I calculated the lattice parameter c, Poisson's ratio and density for 8 crystals of the NiAs type with r2SCAN+rVV10, using VASP 6.6.1, and list the results below. Unlike the other columns, the mean atomic mass is fixed by the formula.

```
crystal	mean atomic mass (u)	c (Å)	Poisson's ratio	density (g/cm³)
ScN	29.48	5.497	0.23	4.17
ScS	38.51	6.369	0.23	3.56
YN	51.46	5.963	0.25	5.74
ScSe	61.96	6.592	0.25	5.01
SnS	75.38	7.310	0.31	5.12
ScTe	86.28	6.920	0.26	5.63
SnSe	98.84	7.506	0.30	6.08
PbS	119.63	7.323	0.30	7.47
```

The lattice parameter c is largest for SnSe and smallest for ScN. Where the mean atomic mass is higher, the lattice parameter c tends to be larger too. YN goes against this. Its mean atomic mass is higher than that of ScS (51.46 u against 38.51 u), yet its lattice parameter c is smaller (5.963 Å against 6.369 Å).